Below are 14 crystals that contain germanium with their minimum direct gap and effective hole mass. All values come from LDA calculations run in the unnamed plane-wave code.

```
crystal             minimum direct gap (eV)  hole mass (mₑ)
Li8GeO6 (P6_3cm)                       3.86             2.2
NbAlSiGeO8 (I-4m2)                     3.85             2.3
ScNbSiGeO8 (I-4m2)                     3.52             3.1
YNbSiGeO8 (I-4m2)                      3.25             2.8
ZrHf2GeO8 (C2)                         3.06             2.6
LaNbSiGeO8 (I-4m2)                     2.73             1.2
HfSiGe2O8 (C2/m)                       2.54             1.6
HfSiGe2O8 (Cmm2)                       2.50             1.5
SiGe2SnO8 (C2/m)                       2.17             1.4
Si3Ge3N8 (Imm2)                        2.14             0.8
SiGe2SnO8 (Cmm2)                       2.06             1.3
Ti2Pt2SiGe (P-4m2)                     0.89             0.7
Si7Ge3 (Cm)                            0.80             0.2
YNbSiGeS8 (I-4m2)                      0.76             1.0
```

Crystals with a larger effective hole mass mostly have a larger minimum direct gap as well. An exception appears with YNbSiGeO8, whose effective hole mass of 2.8 mₑ exceeds that of Li8GeO6 (2.2 mₑ). Its minimum direct gap, 3.25 eV, is nevertheless smaller than that of Li8GeO6, 3.86 eV.

HfSiGe2O8 (Cmm2) and LaNbSiGeO8 form a further exception. HfSiGe2O8 (Cmm2)'s effective hole mass is larger, at 1.5 mₑ against 1.2 mₑ, and still its minimum direct gap is smaller: 2.50 eV against 2.73 eV for LaNbSiGeO8. Of all entries, Li8GeO6 reaches the largest minimum direct gap with 3.86 eV, while YNbSiGeS8 stays at 0.76 eV, the smallest value listed. Averaged over the 10 crystals that contain oxygen, the minimum direct gap is 2.95 eV. For the rest it is 1.15 eV. The series ScNbSiGeO8 3.52 eV, YNbSiGeO8 3.25 eV, LaNbSiGeO8 2.73 eV shows the minimum direct gap decreasing with each heavier element of the group.